### Computed mean nearest-neighbour distance, density of states near the Fermi level and Fermi velocity for crystals of two elements

For 17 crystals of two elements, the mean nearest-neighbour distance, density of states near the Fermi level and Fermi velocity were calculated with LDA, using SIESTA. The results are given in the following table.

```
crystal     structure  mean nearest-neighbour distance (Å)  DOS within 0.2 eV of the Fermi level (states/eV per atom)  mean Fermi velocity (×10⁵ m/s)
WN           wurtzite                                 1.98                                                        0.6                           4.095
HfB              Cmcm                                 2.18                                                        0.6                           4.057
SnH2           I4/mmm                                 2.27                                                        0.2                          11.264
MnFe3           P-6m2                                 2.37                                                        1.1                           3.332
Pt2Si    antifluorite                                 2.44                                                        0.6                           5.122
WAs            I4_1md                                 2.54                                                        0.6                           4.097
CuRu3            Pmm2                                 2.56                                                        1.2                           2.991
TiSe          WC type                                 2.57                                                        0.2                           2.165
VW               Cmmm                                 2.60                                                        0.9                           5.303
RhRu3            Pmm2                                 2.62                                                        0.9                           5.284
WAs2           I4/mmm                                 2.66                                                        0.6                           5.719
MgSe2          I4/mmm                                 2.69                                                        0.5                           4.300
GeSe      zinc blende                                 2.70                                                        0.2                           3.828
NbPd2            Immm                                 2.76                                                        0.6                           5.746
Ag3Pt            Pmmm                                 2.78                                                        0.3                           7.945
Ti3In      Cu3Au type                                 2.88                                                        1.0                           2.273
BaGe             Cmcm                                 2.99                                                        0.3                           3.836
```

The Fermi velocity was highest for SnH2, at 11.264 ×10⁵ m/s, and lowest for TiSe, at 2.165 ×10⁵ m/s. Ordering the crystals by density of states near the Fermi level did not bring their Fermi velocity into any evident pattern.